Density and minimum direct gap of crystals that contain carbon

For 9 crystals that contain carbon I computed the density and minimum direct gap with r2SCAN+D3(BJ). The calculations were carried out in VASP 6.6.1, and the table summarizes the results.

```
crystal  structure  density (g/cm³)  minimum direct gap (eV)
AuC2N3        Cmcm            5.348                      2.5
Te2C          R-3c            4.279                      1.3
CS2           Pnma            1.637                      3.3
Si3SnC4       Pmm2            4.546                      1.6
SiCN2       Pmn2_1            3.190                      2.7
FeC5O5        C2/c            1.997                      3.8
Ca4CI4      I4/mmm            4.302                      0.4
SiPbC2      P6_3mc            7.620                      0.9
CS2           Pbcn            1.613                      3.2
```

Of the crystals in the table, SiPbC2 has the highest density, 7.620 g/cm³, and CS2 (Pbcn) has the lowest, 1.613 g/cm³. The density and the minimum direct gap broadly run against each other in this table. A higher density usually comes with a smaller minimum direct gap. I find a departure from this tendency in AuC2N3 and Te2C. The density is 5.348 g/cm³ for AuC2N3 and 4.279 g/cm³ for Te2C, so it is higher for AuC2N3, yet the minimum direct gap of AuC2N3, 2.5 eV, is larger than the 1.3 eV of Te2C. I find a mean density of 5.119 g/cm³ for the 3 crystals that contain silicon, and of 3.196 g/cm³ for the rest.